Crystals that contain oxygen: densities of states near the Fermi level

Calculated with PW91 in FLEUR: densities of states near the Fermi level of 18 crystals that contain oxygen. All crystals were relaxed with PBE first. The mean atomic mass is not a calculated result. It follows from the formula.

```
crystal           structure  mean atomic mass (u)  DOS within 0.2 eV of the Fermi level (states/eV per atom)
Na6GeO                P-6m2                    28                                                      0.333
TiFeO3                  R-3                    30                                                      0.438
TiFeO3                 Cmcm                    30                                                      0.401
CaCoO2               P4/mmm                    33                                                      0.775
CaNbO3     cubic perovskite                    36                                                      0.248
SrVO3      cubic perovskite                    37                                                      0.339
CuO                P4_2/mmc                    40                                                      0.563
Sr2TiNbO6            P4/mmm                    41                                                      0.210
Sr2TiTaO6            P4/mmm                    50                                                      0.222
Ca2CuBiO4            P4/mmm                    52                                                      0.200
WMoO4                  Cmmm                    57                                                      0.309
ReWO6                P4/mmm                    58                                                      0.172
Ba2RuSnO6            P4/mmm                    59                                                      0.310
Hf2NbO6               P-3m1                    61                                                      0.696
InAgSO                 P3m1                    68                                                      0.422
TaO2                 rutile                    71                                                      0.422
HfWO4                  Cmmm                    71                                                      0.760
CuAuO2                 R-3m                    73                                                      0.501
```

Across these crystals, mean atomic mass does not follow density of states near the Fermi level in any clear way. Similar density of states near the Fermi level does not mean similar mean atomic mass. For CaCoO2 and HfWO4, the density of states near the Fermi level is 0.775 states/eV per atom and 0.760 states/eV per atom, the mean atomic mass 33 u and 71 u.